## Table of films that contain silicon: ionisation energy, electron affinity and minimum direct gap

This table covers 11 films that contain silicon. For each, the ionisation energy, electron affinity and minimum direct gap were computed with optB88-vdW. SIESTA was used. For the structures, an earlier relaxation with PBEsol was used.

| crystal | crystal structure | film | ionisation energy (eV) | electron affinity (eV) | minimum direct gap (eV) |
|---|---|---|---|---|---|
| ZrSiC2(11-20) | R3m | 9.9 Å | 3.6 | 2.82 | 0.892 |
| Mg2SiSnN4(100) | I-4 | 4.7 Å | 4.5 | 3.58 | 0.996 |
| Si2GeC(11-20) | P3m1 | 3.5 Å | 4.7 | 4.44 | 0.246 |
| TiPdSi2(010) | Pmc2_1 | 4.8 Å | 4.7 | 4.52 | 0.230 |
| Si2Ge2SnC(100) | Imm2 | 3.6 Å | 4.9 | 3.95 | 0.939 |
| ZnSiN2(11-20) | R3m | 7.6 Å | 5.6 | 4.27 | 1.334 |
| Si2GeN4(010) | P2_1/m | 7.4 Å | 5.9 | 5.02 | 0.923 |
| Si3N4(0001) | P6_3/m | 4.4 Å | 6.0 | 4.75 | 1.311 |
| LaNbSi2O8(100) | I-4m2 | 10.3 Å | 7.1 | 4.63 | 2.495 |
| SiGeO4(010) | Cmmm | 9.2 Å | 7.7 | 5.83 | 1.923 |
| SiO2(110) | – | 9 Å, O at the surface | 8.0 | 4.40 | 3.562 |

Of all entries, the ionisation energy of SiO2(110) is highest (8.0 eV). That of ZrSiC2(11-20) is lowest (3.6 eV). A tendency is seen between ionisation energy and minimum direct gap. Where the ionisation energy is higher, the minimum direct gap is mostly larger too. One exception is TiPdSi2(010) compared with ZrSiC2(11-20): TiPdSi2(010) has the higher ionisation energy of the two (4.7 eV against 3.6 eV), yet its minimum direct gap is smaller (0.230 eV against 0.892 eV). The tendency is likewise broken by Si2GeN4(010) and Mg2SiSnN4(100). For Si2GeN4(010), an ionisation energy of 5.9 eV is obtained. For Mg2SiSnN4(100), 4.5 eV is obtained. So Si2GeN4(010) has the higher ionisation energy. Its minimum direct gap of 0.923 eV is still smaller than that of Mg2SiSnN4(100) (0.996 eV). Of these crystals, 3 contain oxygen. Their mean ionisation energy is 7.6 eV. For the others, it is 5.0 eV.